## Table of minimum optical phonon frequency, Debye temperature, longitudinal speed of sound and maximum zone-centre phonon frequency without LO shift for crystals that contain lead

Calculations with SevenNet-l3i5 in SevenNet 0.13.0 yield the minimum optical phonon frequency, Debye temperature, longitudinal speed of sound and maximum zone-centre phonon frequency without LO shift of the 8 crystals that contain lead in the table.

```
crystal            structure  min. optical phonon at Γ (cm⁻¹)  elastic Debye temperature (K)  longitudinal speed of sound (km/s)  max. phonon at Γ, no LO shift (cm⁻¹)
ZrAg2PbTe4              Cmm2                             27.5                          77.76                                 1.7                                 218.6
LaAl2Pb2               P-3m1                             44.6                         161.05                                 3.1                                 263.8
BaPbF4                  R-3m                             29.3                         247.44                                 3.9                                 286.6
FeRu2Pb              Heusler                             96.3                         232.26                                 4.0                                 170.4
La2TiPbO6                R-3                             62.6                         310.12                                 4.5                                 616.0
NbPbO3      cubic perovskite                             45.1                         379.09                                 5.5                                 470.9
SiGePb2O8               C2/m                             63.0                         462.51                                 5.7                                 689.3
SiGe2PbO8                 P2                            116.8                         473.42                                 6.1                                 776.5
```

- The longitudinal speed of sound and the Debye temperature tend to increase together across the table.
- The tendency does not hold for FeRu2Pb and BaPbF4: the longitudinal speed of sound of FeRu2Pb is higher (4.0 km/s against 3.9 km/s), but its Debye temperature, 232.26 K, is lower than that of BaPbF4, 247.44 K.
- The Debye temperature of SiGe2PbO8, 473.42 K, is the highest in the table, and that of ZrAg2PbTe4, 77.76 K, is the lowest.